## Crystals of space group P-6m2, basal-plane lattice thermal conductivity at 300 K and effective hole mass

Calculated basal-plane lattice thermal conductivity at 300 K and effective hole mass for 10 crystals of space group P-6m2 (PBEsol, VASP).

```
crystal  basal-plane lattice thermal conductivity at 300 K (W/(m K))  hole mass (mₑ)
CsZnAs                                                             3           0.153
BaLiBi                                                             3           0.077
LaLuO3                                                             9           1.743
Sc3AlN4                                                           20           0.369
LaScO3                                                             9           1.490
SiGe                                                              80           0.178
CsZnSb                                                             3           0.110
KZnAs                                                              4           0.155
MgZnO2                                                            23           1.005
KZnP                                                               7           0.242
```

Of all entries, LaLuO3 shows the largest effective hole mass (1.743 mₑ) and BaLiBi the smallest (0.077 mₑ). In crystals whose effective hole mass is larger, the basal-plane lattice thermal conductivity at 300 K is mostly higher. The trend fails for LaLuO3 and SiGe. Although the effective hole mass of LaLuO3 is larger (1.743 mₑ, against 0.178 mₑ), its basal-plane lattice thermal conductivity at 300 K is lower, at 9 W/(m K) against 80 W/(m K). For the 3 entries that contain oxygen, the mean effective hole mass comes to 1.413 mₑ, against 0.183 mₑ for the others.